## Transverse speed of sound, Young's modulus, Poisson's ratio and formation energy across crystals that contain silicon

Computed with PET-MAD-S 1.6 (UPET 0.3.1): transverse speed of sound, Young's modulus, Poisson's ratio and formation energy for 9 crystals that contain silicon.

| crystal | transverse speed of sound (km/s) | Young's modulus (GPa) | Poisson's ratio | formation energy (eV/atom) |
|---|---|---|---|---|
| Si3N4 (I-43d) | 6.66 | 386.53 | 0.251 | -1.21 |
| NbWSi2Ge2 (C2/m) | 4.01 | 334.75 | 0.158 | -0.21 |
| Pd2Si (Pnnm) | 1.93 | 92.14 | 0.383 | -0.46 |
| Si5PbN8 (Pm) | 4.26 | 222.61 | 0.282 | -0.77 |
| Ti2PtIrSi4 (Pm) | 2.26 | 118.42 | 0.366 | -0.52 |
| HfSiGe (Fdd2) | 3.00 | 201.14 | 0.214 | -0.44 |
| Si5Ge3PbC3 (Cm) | 3.48 | 151.80 | 0.254 | 0.37 |
| HfTiIr2Si4 (Pm) | 2.08 | 117.88 | 0.346 | -0.52 |
| WMoSiGe (P3m1) | 3.68 | 339.52 | 0.220 | -0.06 |

Where the transverse speed of sound is higher, the Young's modulus is mostly higher as well. Si5PbN8 and WMoSiGe go against this: Si5PbN8 has the higher transverse speed of sound (4.26 km/s vs 3.68 km/s), yet its Young's modulus is lower (222.61 GPa vs 339.52 GPa). At 6.66 km/s, the transverse speed of sound of Si3N4 is the highest here. The transverse speed of sound of Pd2Si, 1.93 km/s, is the lowest.